For 6 crystals of space group Imm2 we calculated the net spin moment per atom and degree of spin polarisation near the Fermi level with optB88-vdW, using SIESTA. The results are collected in the table below. Keep in mind that the geometries come from an earlier relaxation with PBEsol. Note for newcomers: the mean atomic mass column comes from the chemical formula, not from the calculations.

| crystal | net moment per atom (μB) | degree of spin polarisation (%) | mean atomic mass (u) |
|---|---|---|---|
| ZrNbCrN3 | 0.4 | 10.79 | 46.4 |
| NbCrMoN3 | 0.5 | 23.14 | 47.1 |
| CoNiCu | 0.7 | 74.03 | 60.4 |
| TaNbCrN3 | 0.4 | 37.69 | 61.3 |
| NbCrWN3 | 0.5 | 26.37 | 61.8 |
| CoNiPt | 0.9 | 60.88 | 104.2 |

The table shows a positive tendency between net spin moment per atom and degree of spin polarisation near the Fermi level. A larger net spin moment per atom mostly comes with a higher degree of spin polarisation near the Fermi level. NbCrMoN3 and TaNbCrN3 go against this tendency. The net spin moment per atom of NbCrMoN3 (0.5 μB) is larger than that of TaNbCrN3 (0.4 μB), yet its degree of spin polarisation near the Fermi level (23.14 %) is lower than the degree of spin polarisation near the Fermi level of TaNbCrN3 (37.69 %).